## Films that contain nickel: density of states near the Fermi level, work function and surface energy

We start from a table of 20 films that contain nickel. For each one it gives the density of states near the Fermi level, work function and surface energy, as calculated with PBEsol in SIESTA 5.4.2.

```
crystal             crystal structure    film  DOS within 0.2 eV of the Fermi level (states/eV per atom)  work function (eV)  surface energy (J/m²)
La2InNi2(100)                  P4/mbm  15.0 Å                                                       0.73               2.137                   1.40
ZrNi(010)                        Cmcm   9.9 Å                                                       0.87               3.019                   1.96
CaNi2Si2(100)                  I4/mmm   3.9 Å                                                       0.77               3.725                   1.68
CoNiB(010)                       Ima2   9.8 Å                                                       0.96               3.877                   3.60
Co2Ni2Cu(001)                    Immm  12.4 Å                                                       1.12               4.117                   3.35
TiNiSi4(11-20)                   R-3m   3.6 Å                                                       0.49               4.146                   1.73
Ni4Pd(001)                       C2/m  10.6 Å                                                       1.75               4.243                   3.22
Ga4Ni3(001)                      C2/m  13.7 Å                                                       0.49               4.285                   1.48
NiCu3Ag2(100)                    C2/m  15.9 Å                                                       0.46               4.331                   1.71
Co2NiMo2Si4(11-20)               P3m1   3.7 Å                                                       0.78               4.365                   2.23
HfNi2Si2(100)                  I4/mmm   5.6 Å                                                       0.74               4.446                   2.67
CoNi3(100)                     I4/mmm   3.5 Å                                                       1.52               4.590                   3.13
Co2NiSiGe(11-20)                 P3m1   3.8 Å                                                       1.03               4.607                   2.06
MnNi3(111)                 Cu3Au type   4.0 Å                                                       1.18               4.637                   2.79
NiTe2(10-10)                CdI2 type   9.9 Å                                                       0.52               4.650                   0.76
AlNi(110)                   CsCl type  10.1 Å                                                       0.50               4.688                   1.96
Ni2B(101)                      I4/mcm   8.0 Å                                                       0.62               4.777                   2.88
CoNiAs2(11-20)                  P-3m1   3.6 Å                                                       0.53               4.802                   0.96
CoNiSe4(110)                     P2/m   5.8 Å                                                       0.83               4.822                   0.56
BeCoNiGe(110)                   F-43m   7.7 Å                                                       0.46               4.840                   1.83
```

- Looking down the work function column, the largest value belongs to BeCoNiGe(110) (4.840 eV) and the smallest to La2InNi2(100) (2.137 eV).
- The work function does not follow the density of states near the Fermi level in any clear way for these crystals.
- With densities of states near the Fermi level of 0.73 states/eV per atom and 0.74 states/eV per atom, La2InNi2(100) and HfNi2Si2(100) are close in density of states near the Fermi level, but their work functions (2.137 eV and 4.446 eV) are not.